Formation energy, shear modulus and transverse speed of sound of crystals of three elements

The table lists the formation energy, shear modulus and transverse speed of sound of 6 crystals of three elements, calculated with MACE-MPA-0 in MACE. The formula alone fixes the mean atomic mass, so it is not a result of the calculations.

| crystal | mean atomic mass (u) | formation energy (eV/atom) | shear modulus (GPa) | transverse speed of sound (km/s) |
|---|---|---|---|---|
| LiTbBi (half-Heusler) | 125 | -0.40 | 22.07 | 1.614 |
| Zn2CdTe3 (Cmc2_1) | 104 | -0.49 | 17.84 | 1.815 |
| Hf2TeS3 (Ima2) | 97 | -1.38 | 22.09 | 1.867 |
| HfTaC2 (P-6m2) | 96 | -0.60 | 78.97 | 2.605 |
| FeCoNi2 (Pmm2) | 58 | -0.06 | 93.94 | 3.289 |
| SrCa3Mg8 (P3m1) | 34 | -0.11 | 17.38 | 3.015 |

The highest transverse speed of sound in the table belongs to FeCoNi2, 3.289 km/s, the lowest to LiTbBi, 1.614 km/s. In most cases, the crystals with the higher mean atomic mass have the lower transverse speed of sound.

FeCoNi2 and SrCa3Mg8 run against this: FeCoNi2 has the higher mean atomic mass (58 u against 34 u), yet its transverse speed of sound is higher (3.289 km/s against 3.015 km/s). Hf2TeS3 and HfTaC2 have nearly the same mean atomic mass, 97 u and 96 u, but clearly different transverse speeds of sound, 1.867 km/s and 2.605 km/s.